The table lists the mean nearest-neighbour distance and band gap of 12 crystals that contain lead, calculated with optB88-vdW in SIESTA. The column for mean atomic mass is derived from the formula alone.

| crystal | mean nearest-neighbour distance (Å) | mean atomic mass (u) | band gap (eV) |
|---|---|---|---|
| CaTi2PbO6 (P4mm) | 2.03 | 43.90 | 2.033 |
| BaTi2PbO6 (R3m) | 2.05 | 53.63 | 2.429 |
| Ti2PbCN2 (P3m1) | 2.17 | 57.16 | 0.000 |
| BaPbF6 (R-3m) | 2.20 | 57.31 | 2.285 |
| SnPbCl6 (P312) | 2.57 | 67.33 | 1.707 |
| TiSnPb2O6 (Fm-3m) | 2.16 | 67.70 | 2.371 |
| ZrNbPb2O6 (Pmm2) | 2.17 | 69.45 | 0.000 |
| GePbCl4 (R-3m) | 2.89 | 70.27 | 2.921 |
| ZnPbO2 (P4mm) | 2.14 | 76.14 | 1.693 |
| HfTiPb2S6 (Amm2) | 2.44 | 83.31 | 0.671 |
| NaPb (P4/mmm) | 3.43 | 115.09 | 0.000 |
| PbICl (Pnma) | 3.13 | 123.18 | 2.638 |

- NaPb has the largest mean nearest-neighbour distance in the table (3.43 Å), and CaTi2PbO6 has the smallest mean nearest-neighbour distance (2.03 Å).
- Crystals with a higher mean atomic mass tend to have a larger mean nearest-neighbour distance as well.
- Compare ZnPbO2 and BaPbF6: mean atomic mass 76.14 u and 57.31 u, mean nearest-neighbour distance 2.14 Å and 2.20 Å. Despite the higher mean atomic mass, ZnPbO2 has the smaller mean nearest-neighbour distance.
- With almost equal mean atomic masses, 69.45 u and 70.27 u, ZrNbPb2O6 and GePbCl4 still differ clearly in mean nearest-neighbour distance: 2.17 Å against 2.89 Å.